# Table of point defects in crystals that contain silicon with distance to the site's neighbours and change in volume per atom

This table holds distance to the site's neighbours and change in volume per atom of 12 point defects in crystals that contain silicon. None of it is measured. I calculated everything with PET-OMat-S in UPET 0.3.1.

| crystal | crystal structure | defect | mean distance to neighbours (Å) | change in volume (%) |
|---|---|---|---|---|
| Ti2SiGe | P-6m2 | 12.5% As | 2.608 | 0.020 |
| Pd2Si | P-62m | 16.7% Al | 2.544 | 0.898 |
| TiCoSi | P-62m | 11.1% As | 2.530 | 0.530 |
| Si7Ge3 | Imm2 | 7.14% As | 2.491 | 0.939 |
| Si2Ge3Sn | Pmn2_1 | Al-doped, cell of 24 atoms | 2.483 | 0.796 |
| Si6GeC5 | P31m | 16.7% Bi | 2.415 | 11.354 |
| Si7Ge8Sn | Cm | P-doped, cell of 32 atoms | 2.373 | -0.920 |
| Si3Ge | P3m1 | 11.1% P | 2.324 | -1.066 |
| SiGe | Cm | 16.7% Co | 2.267 | -2.901 |
| SiC | R3m | 12.5% Li | 2.215 | 3.980 |
| SiGeO4 | Cmmm | Sb-doped, +1% biaxial strain in the (001) plane, cell of 24 atoms | 1.981 | 3.324 |
| HfSiO4 | I4_1/amd | W-doped, cell of 48 atoms | 1.874 | 2.377 |

In this table the distance to the site's neighbours does not follow the change in volume per atom in any clear way. The distance to the site's neighbours is largest for Ti2SiGe with 12.5% As, with 2.608 Å, and smallest for W-doped HfSiO4, with 1.874 Å.